Values: band gap and effective electron mass of 6 crystals of space group R3m, obtained from PBE calculations run in GPAW. Before these calculations, the structures were relaxed using rev-vdW-DF2. No calculation is needed for the mean atomic mass: the formula gives it.

| crystal | mean atomic mass (u) | band gap (eV) | electron mass (mₑ) |
|---|---|---|---|
| As2TeO2 | 61.9 | 0.30 | 0.239 |
| Ga2PF | 47.4 | 0.97 | 0.097 |
| SrSnS3 | 60.5 | 0.33 | 0.249 |
| Sb2TeO2 | 80.6 | 0.33 | 0.332 |
| Ga2PCl | 51.5 | 1.70 | 0.246 |
| Ga2PI | 74.3 | 0.59 | 0.313 |

The effective electron mass mostly rises with the mean atomic mass: a higher mean atomic mass tends to come with a larger effective electron mass. Compare As2TeO2 and SrSnS3: the mean atomic mass is 61.9 u against 60.5 u, so higher for As2TeO2, but the effective electron mass of As2TeO2, 0.239 mₑ, is smaller than the 0.249 mₑ of SrSnS3. The effective electron mass is largest for Sb2TeO2, at 0.332 mₑ, and smallest for Ga2PF, at 0.097 mₑ.